### Median optical transition energy, band gap and refractive index at 193 nm of crystals of four elements

We used VASP with mBJ to calculate the median optical transition energy, band gap and refractive index at 193 nm of 10 crystals of four elements, and the table summarizes what came out. Before the calculations, the structures were relaxed with a different method, HSE06. The mean atomic mass needs no calculation, as it follows from the formula alone.

<table>
<tr><th>crystal</th><th>structure</th><th>median optical transition energy (eV)</th><th>band gap (eV)</th><th>refractive index at 193 nm</th><th>mean atomic mass (u)</th></tr>
<tr><td>CdCu2SiTe4</td><td>Ama2</td><td>3.9</td><td>0.76</td><td>1.8</td><td>97.2</td></tr>
<tr><td>CdCu2SiTe4</td><td>I-42m</td><td>4.0</td><td>0.96</td><td>1.9</td><td>97.2</td></tr>
<tr><td>Mg3BeGe4P8</td><td>C2</td><td>5.1</td><td>1.83</td><td>1.9</td><td>38.8</td></tr>
<tr><td>MgBeGe2P4</td><td>I-4</td><td>5.2</td><td>1.96</td><td>2.0</td><td>37.8</td></tr>
<tr><td>MgBe3Ge4P8</td><td>C2</td><td>5.2</td><td>1.73</td><td>2.0</td><td>36.9</td></tr>
<tr><td>Ti2SnPbO6</td><td>I4mm</td><td>6.9</td><td>1.74</td><td>2.8</td><td>51.8</td></tr>
<tr><td>Rb2KNb3O9</td><td>P3m1</td><td>7.5</td><td>3.46</td><td>1.1</td><td>42.2</td></tr>
<tr><td>Mg2InAgS4</td><td>I-42m</td><td>7.6</td><td>2.83</td><td>2.4</td><td>49.9</td></tr>
<tr><td>Mg3ZnSe2S2</td><td>Pm</td><td>7.7</td><td>3.72</td><td>2.9</td><td>45.0</td></tr>
<tr><td>Mg3ZnSe2S2</td><td>Cmm2</td><td>7.7</td><td>3.84</td><td>2.8</td><td>45.0</td></tr>
</table>

There is a general tendency for the refractive index at 193 nm to be higher where the median optical transition energy is higher. Rb2KNb3O9 and CdCu2SiTe4 (I-42m) go against this tendency: with a median optical transition energy of 7.5 eV, Rb2KNb3O9 exceeds CdCu2SiTe4 (I-42m) (4.0 eV) in this respect, yet its refractive index at 193 nm, 1.1, is lower than that of CdCu2SiTe4 (I-42m), 1.9. For the 3 crystals that contain sulfur, the mean refractive index at 193 nm comes to 2.7, and for the rest it comes to 1.9. Mg3ZnSe2S2 (Pm) stands out with the highest refractive index at 193 nm, 2.9, whereas the lowest value, 1.1, is found for Rb2KNb3O9.